## Worked example: electron affinity, mean nearest-neighbour distance, ionisation energy and band gap of films that contain oxygen

Below you will find 6 films that contain oxygen, together with their electron affinity, mean nearest-neighbour distance, ionisation energy and band gap. These numbers were calculated using the unnamed code and r2SCAN.

| crystal | crystal structure | film | electron affinity (eV) | mean nearest-neighbour distance (Å) | ionisation energy (eV) | band gap (eV) |
|---|---|---|---|---|---|---|
| NiWO4(010) | P2/c | 11.2 Å | 6.12 | 1.8406 | 7.83 | 1.709 |
| V2O5(100) | Pmmn | 7.1 Å | 5.69 | 1.6619 | 8.01 | 2.326 |
| HfCdO3(11-20) | R3c | 8.3 Å | 3.80 | 2.0504 | 6.51 | 2.708 |
| BaSrZn2S2O2(010) | Amm2 | 3.9 Å | 2.09 | 2.1255 | 5.20 | 3.115 |
| SnSiO4(100) | P-42_1m | 4.5 Å | 4.91 | 1.6813 | 8.33 | 3.421 |
| CaWO4(101) | I4_1/a | 9.5 Å | 1.55 | 1.8748 | 6.38 | 4.825 |

In most cases, a crystal whose ionisation energy is higher has a smaller mean nearest-neighbour distance. Compared with CaWO4(101), HfCdO3(11-20) has the higher ionisation energy (6.51 eV against 6.38 eV), yet its mean nearest-neighbour distance of 2.0504 Å is larger than the 1.8748 Å of CaWO4(101). The mean nearest-neighbour distance ranges from 1.6619 Å for V2O5(100) up to 2.1255 Å for BaSrZn2S2O2(010).